**Band gap, density and mean nearest-neighbour distance in a set of crystals with the fluorite structure**

The table lists the band gap, density and mean nearest-neighbour distance of 9 crystals with the fluorite structure, calculated with PBE+D3 in CP2K 2026.2.

| crystal | band gap (eV) | density (g/cm³) | mean nearest-neighbour distance (Å) |
|---|---|---|---|
| CeO2 | 1.9 | 7.06 | 2.360 |
| CdF2 | 2.9 | 6.11 | 2.368 |
| ZnF2 | 3.3 | 5.29 | 2.192 |
| SrF2 | 6.8 | 4.18 | 2.531 |
| SiO2 | 1.8 | 4.17 | 1.980 |
| CaBr2 | 3.9 | 3.64 | 3.095 |
| CaF2 | 7.2 | 3.10 | 2.385 |
| CaCl2 | 4.9 | 2.43 | 2.909 |
| CaH2 | 0.0 | 1.86 | 2.304 |

CaBr2 has the largest mean nearest-neighbour distance in the table, 3.095 Å, and SiO2 has the smallest, 1.980 Å. Crystals with a larger mean nearest-neighbour distance mostly have a larger band gap as well. Compared with CaF2, CaBr2 has a larger mean nearest-neighbour distance (3.095 Å against 2.385 Å) but a smaller band gap (3.9 eV against 7.2 eV), which runs against the trend. The tendency also fails for CeO2 and ZnF2. Although CeO2 has the larger mean nearest-neighbour distance, 2.360 Å against 2.192 Å for ZnF2, its band gap of 1.9 eV is smaller than that of ZnF2, which is 3.3 eV. With a mean nearest-neighbour distance of 2.368 Å, CdF2 is very close to CaF2 (2.385 Å), but its band gap of 2.9 eV differs clearly from the 7.2 eV of CaF2. The series CaF2 2.385 Å, CaCl2 2.909 Å, CaBr2 3.095 Å differs in only one element, taken further down the same group each time, and the mean nearest-neighbour distance increases throughout.